## Results for crystals that contain nitrogen: calculated mean nearest-neighbour distance and density

Listed below are the mean nearest-neighbour distance and density of 11 crystals that contain nitrogen, as obtained from calculations at the MACE-MPA-0 level with MACE. The mean atomic mass given in the table is not a calculated quantity. It follows directly from the chemical formula.

```
crystal     structure  mean nearest-neighbour distance (Å)  density (g/cm³)  mean atomic mass (u)
Na3V6N11         P4bm                                1.918              3.1                    26
Y2C3N6           C2/m                                1.429              3.5                    27
Sc3AlN4          Cmmm                                2.184              4.2                    27
Si5GeN8         F-43m                                1.847              4.4                    23
YSc3Al2N6          C2                                2.132              4.5                    30
In2AsN          P-4m2                                2.344              6.1                    80
Zr2HfTi2N5        R3m                                2.212              7.9                    53
Nb2MoCN2       I4/mmm                                2.122              7.9                    54
TaNb7N8          P2/m                                2.175              8.8                    59
TaNbN              Cm                                2.157             11.6                    96
Hf3N2             R3m                                2.242             13.5                   113
```

The largest mean nearest-neighbour distance in the table belongs to In2AsN, with 2.344 Å. At the other end of the range lies Y2C3N6, with 1.429 Å. In the majority of cases, the crystals of larger mean nearest-neighbour distance are also those of higher mean atomic mass. An exception is Sc3AlN4. Its mean nearest-neighbour distance (2.184 Å) is larger than that of Nb2MoCN2 (2.122 Å), yet its mean atomic mass, 27 u, is lower than the 54 u of Nb2MoCN2. For TaNb7N8 the mean nearest-neighbour distance is 2.175 Å, for TaNbN it is 2.157 Å, practically the same. Their mean atomic mass, however, is 59 u and 96 u respectively.